For 11 crystals that contain carbon I computed the band gaps with SCC-DFTB+LJ in DFTB+ 25.1, and the results are collected in the table below. These calculations start from structures that had already been relaxed with r2SCAN+D3(BJ). The mean atomic mass is included for reference and follows from the formula, not from any calculation.

| crystal | structure | mean atomic mass (u) | band gap (eV) |
|---|---|---|---|
| H8C9O | P2_1/c | 7.3 | 3.1 |
| H4C5 | P2_1/c | 7.1 | 3.5 |
| H16C11S2 | P-1 | 7.3 | 1.7 |
| H8C16O3 | P2_12_12_1 | 9.2 | 3.3 |
| H8C13O | P2/c | 8.2 | 3.0 |
| H3C4O | P2_1/c | 8.4 | 3.5 |
| H10C14SNO | P2_1/c | 8.9 | 1.4 |
| HC2 | P2_1/c | 8.3 | 2.8 |
| H10C15O2 | P-1 | 8.2 | 2.3 |
| H8C13 | P-1 | 7.8 | 0.9 |
| H3C4S | P2_1/c | 10.4 | 2.6 |

Averaged over the 3 entries that contain sulfur, the band gap is 1.9 eV, while the remaining crystals average 2.8 eV. Sorting by mean atomic mass tells little about the band gap here, as the two do not appear to be related.